## Crystals with the rock-salt structure: calculated lattice parameter a, density of states near the Fermi level and bulk modulus

For 8 crystals with the rock-salt structure, we calculated the lattice parameter a, density of states near the Fermi level and bulk modulus with PBE, using SIESTA, and collect the results in the following table.

```
crystal  a (Å)  DOS within 0.2 eV of the Fermi level (states/eV per atom)  bulk modulus (GPa)
TaC      4.482                                                      0.322               330.3
NbC      4.491                                                      0.373               303.7
VC       4.166                                                      0.569               300.0
TiN      4.255                                                      0.422               276.6
AuS      5.264                                                      0.468                99.3
BeTe     5.319                                                      0.252                74.7
SiSn     5.682                                                      0.546                64.2
LaTe     6.501                                                      0.691                57.7
```

Looking down the table, one sees that the lattice parameter a mostly runs opposite to the bulk modulus: crystals with a higher bulk modulus usually have a smaller lattice parameter a. The trend does not hold for TaC and VC. Although TaC has the higher bulk modulus of the two (330.3 GPa against 300.0 GPa), its lattice parameter a is larger than that of VC (4.482 Å against 4.166 Å). For the 3 crystals that contain carbon, the mean bulk modulus comes to 311.3 GPa. The other crystals give a mean of 114.5 GPa. The bulk modulus increases at each step of the series VC 300.0 GPa, NbC 303.7 GPa, TaC 330.3 GPa, in which one element moves down its group while the rest stays the same.